Calculated mean nearest-neighbour distances for crystals of space group R-3m

We calculated the mean nearest-neighbour distances of 10 crystals of space group R-3m with MACE-MPA-0+D3(BJ), using MACE. The table collects the results. The mean atomic mass is not a calculated result. It follows from the formula.

| crystal | mean atomic mass (u) | mean nearest-neighbour distance (Å) |
|---|---|---|
| Bi3SbTe6 | 151.43 | 3.073 |
| Y2GeI2 | 100.85 | 2.979 |
| As | 74.92 | 2.518 |
| ZrIN | 77.38 | 2.466 |
| BaHgO2 | 92.48 | 2.173 |
| MgZnO2 | 30.42 | 2.121 |
| Cs2CdSeSO6 | 53.20 | 1.985 |
| LaCuO2 | 58.61 | 1.964 |
| AlGaCu2O4 | 35.97 | 1.887 |
| AlCuO2 | 30.63 | 1.877 |

The mean nearest-neighbour distance ranges from 1.877 Å for AlCuO2 up to 3.073 Å for Bi3SbTe6. Crystals with a higher mean atomic mass mostly have a larger mean nearest-neighbour distance too. As and BaHgO2 are one counterexample. The mean atomic mass of BaHgO2 (92.48 u) is higher than that of As (74.92 u), but the mean nearest-neighbour distance of BaHgO2 (2.173 Å) is smaller than that of As (2.518 Å). Another pair that does not fit is LaCuO2 and MgZnO2. With 58.61 u against 30.42 u, LaCuO2 has the higher mean atomic mass. Its mean nearest-neighbour distance, however, is smaller: 1.964 Å for LaCuO2 against 2.121 Å for MgZnO2.